Point defects in crystals that contain scandium compared by defect formation energy, outward shift of the neighbours and gap between filled and empty levels

The table lists defect formation energy, outward shift of the neighbours and gap between filled and empty levels for 8 point defects in crystals that contain scandium, calculated at the PBEsol level with the unnamed plane-wave code.

```
crystal	crystal structure	defect	defect formation energy (eV)	mean outward shift of neighbours (Å)	gap between filled and empty levels (eV)
Sc2Zn2GaInO8	Cm	Sc vacancy (site 1 of 2), cell of 27 atoms	12.0	0.159	0.000
ScAl3O6	R3	O vacancy (site 1 of 2), cell of 39 atoms	6.8	-0.013	2.572
ScGaCu2O4	P-3m1	Ga-on-Sc antisite, cell of 32 atoms	4.3	-0.071	1.009
ScAl2N3	P6_3mc	N vacancy (next to 1 Al and 3 Sc), cell of 47 atoms	4.2	-0.057	0.084
ScAlIn3N5	R3m	N vacancy (site 1 of 5), cell of 29 atoms	4.2	0.020	0.000
YSc3AlN5	Cm	N vacancy (next to 4 Sc and 2 Y), cell of 49 atoms	3.5	0.074	0.000
Y3Sc4InN8	Pmmm	N vacancy (next to 4 Sc and 2 Y), cell of 31 atoms	3.4	0.085	0.000
ScAlN2	C2/m	Al-on-Sc antisite (site 1 of 2), cell of 24 atoms	1.4	-0.065	1.003
```

Gap between filled and empty levels and outward shift of the neighbours tend to move in opposite directions across the table. Counter to this, the outward shift of the neighbours of the O vacancy in ScAl3O6 (-0.013 Å) is larger than that of the Al-on-Sc antisite in ScAlN2 (-0.065 Å), although the O vacancy in ScAl3O6 has the larger gap between filled and empty levels (2.572 eV against 1.003 eV). Crystals that contain oxygen (3 in total) average 1.194 eV in gap between filled and empty levels, the others 0.217 eV. Only neutral defects are considered, with atoms exchanged with the pure elements.